The table below lists the calculated maximum gap near the Fermi level, outward shift of the neighbours and defect formation energy of 14 point defects in crystals that contain silicon. All values were obtained with r2SCAN in VASP.

\begin{tabular}{lrrrrr}
\hline
crystal & crystal structure & defect & max. gap near the Fermi level (eV) & mean outward shift of neighbours (Å) & defect formation energy (eV) \\
\hline
Na2SiO3 & Cmc2\_1 & O vacancy (4-fold site), cell of 35 atoms & 4.063 & -0.23 & 6.2 \\
BeSiN2 & I-42d & Be-on-Si antisite, cell of 32 atoms & 4.035 & 0.03 & 5.3 \\
ZrSiO4 & I4\_1/a & Si-on-Zr antisite, cell of 24 atoms & 3.846 & -0.05 & 6.8 \\
ScInSi2O7 & C2 & O vacancy (site 2 of 4), cell of 32 atoms & 3.677 & 0.18 & 5.4 \\
MgSiO3 & R3c & Si-on-Mg antisite, cell of 40 atoms & 3.534 & 0.06 & 6.7 \\
Si5GeN8 & Pm & Si vacancy (site 2 of 5), cell of 27 atoms & 2.951 & 0.10 & 12.0 \\
Si3N4 & P6\_3/m & N vacancy (site 2 of 2), cell of 41 atoms & 2.635 & -0.08 & 6.4 \\
Ti5SiN8 & I-4 & Si-on-Ti antisite (site 1 of 2), cell of 28 atoms & 1.403 & -0.15 & 0.7 \\
Mg2SiGeO6 & Cm & Mg vacancy (4-fold site), cell of 29 atoms & 1.146 & -0.20 & 6.4 \\
Si3As4 & P-43m & Si vacancy, cell of 27 atoms & 0.736 & -0.60 & 1.0 \\
Zr3Si3N8 & R3 & N vacancy (next to 2 Si), cell of 27 atoms & 0.641 & 0.10 & 3.8 \\
SiGe5N8 & Pm & N vacancy (site 5 of 8), cell of 27 atoms & 0.603 & -0.11 & 3.0 \\
Si3Sn & Cmcm & Si-on-Sn antisite, cell of 32 atoms & 0.495 & -0.16 & 0.3 \\
SrSi2 & P4\_132 & Si vacancy, cell of 23 atoms & 0.204 & -0.01 & 0.5 \\
\hline
\end{tabular}

In general, the defect formation energy is higher where the maximum gap near the Fermi level is larger, although the trend is not strict. An exception is the O vacancy in Na2SiO3: its maximum gap near the Fermi level is larger than that of the Si vacancy in Si5GeN8 (4.063 eV against 2.951 eV), yet its defect formation energy is lower (6.2 eV against 12.0 eV). Among these crystals, the O vacancy in Na2SiO3 has the largest maximum gap near the Fermi level at 4.063 eV, while the Si vacancy in SrSi2 has the smallest at 0.204 eV. Of the entries, 5 crystals contain oxygen, and their mean maximum gap near the Fermi level is 3.253 eV, whereas the remaining crystals average 1.523 eV.